Layer spacing and electron affinity for a set of sheets that contain sulfur

Here we list layer spacing and electron affinity for 8 sheets that contain sulfur. The calculations used r2SCAN+rVV10 and were run in VASP 6.6.1.

```
crystal                    form  layer spacing (Å)  electron affinity (eV)
PdS2                   2 layers              3.760                   4.501
ZrS2                   2 layers              5.890                   5.320
SnS2                   2 layers              5.986                   5.182
WS2                    5 layers              6.242                   4.079
SnPS3                  2 layers              6.436                   4.078
Mo2SeS3                2 layers              6.449                   4.519
MnPS3                  2 layers              6.479                   4.887
Ge2Sb2S5  turned 180°, S over S             16.390                   4.763
```

The largest layer spacing belongs to Ge2Sb2S5 (16.390 Å). The smallest layer spacing belongs to PdS2 (3.760 Å). In this table, the electron affinity says little about the layer spacing.